Calculations with VASP at the PBE level furnish the surface energy, band gap and electron affinity of the 7 films with (001) faces that contain oxygen collected in the following table.

```
crystal       crystal structure    film  surface energy (J/m²)  band gap (eV)  electron affinity (eV)
Li2CrO3(001)               C2/c   7.0 Å                   1.18           0.34                    3.54
Mg2ZnO3(001)               Immm   4.5 Å                   2.18           0.37                    3.54
SrCuO2(001)                Cmcm   8.0 Å                   0.69           0.55                    3.38
ZnO(001)              rock salt   6.5 Å                   0.60           0.64                    4.53
VMnO4(001)               P2_1/c   4.9 Å                   0.64           0.90                    5.53
SiGeO4(001)                P2_1  21.4 Å                   1.42           2.53                    5.53
LaLuO3(001)              P2_1/m  13.3 Å                   1.57           2.71                    1.34
```

Knowing the band gap of a crystal in this set would tell one little about its electron affinity. The band gap ranges from 0.34 eV for Li2CrO3(001) to 2.71 eV for LaLuO3(001).